**Calculated mean nearest-neighbour distance, density of states near the Fermi level and work function of films with (001) faces**

The table below holds the mean nearest-neighbour distance, density of states near the Fermi level and work function of 11 films with (001) faces. All values were calculated with PBEsol in Quantum ESPRESSO.

| crystal | crystal structure | film | mean nearest-neighbour distance (Å) | DOS within 0.2 eV of the Fermi level (states/eV per atom) | work function (eV) |
|---|---|---|---|---|---|
| VO2(001) | P4_2/mnm | 4.2 Å | 1.7995 | 0.37 | 4.81 |
| TiC(001) | rock salt | 6.4 Å | 2.1109 | 0.20 | 4.54 |
| Ta2VC3(001) | Immm | 4.6 Å | 2.1193 | 0.72 | 4.27 |
| Al2CoNi(001) | P2_1 | 13.7 Å | 2.3676 | 0.69 | 4.53 |
| Al2Cu3(001) | C2/m | 8.5 Å | 2.4619 | 0.34 | 4.42 |
| NbV2Si6(001) | C222 | 6.4 Å | 2.5018 | 0.98 | 4.29 |
| W(001) | – | 8 Å, W at the surface | 2.5141 | 0.82 | 4.43 |
| Ta2WSi6(001) | C222 | 19.6 Å | 2.5451 | 0.49 | 4.11 |
| NiPd3(001) | C2/c | 8.8 Å | 2.5880 | 1.66 | 5.25 |
| Mo(001) | – | 8 Å, Mo at the surface | 2.6347 | 1.38 | 4.07 |
| Pd(001) | fcc | 7.8 Å | 2.7216 | 2.10 | 5.22 |

As a tendency, crystals whose mean nearest-neighbour distance is larger also have a higher density of states near the Fermi level. An exception is Al2Cu3(001): its mean nearest-neighbour distance is larger than that of Ta2VC3(001) (2.4619 Å against 2.1193 Å), yet its density of states near the Fermi level is lower (0.34 states/eV per atom against 0.72 states/eV per atom). Also contrary to the tendency, Ta2WSi6(001) has a larger mean nearest-neighbour distance than NbV2Si6(001), 2.5451 Å compared with 2.5018 Å, while its density of states near the Fermi level, at 0.49 states/eV per atom, is lower than the 0.98 states/eV per atom found for NbV2Si6(001). At the extremes of density of states near the Fermi level stand Pd(001) with 2.10 states/eV per atom and TiC(001) with 0.20 states/eV per atom.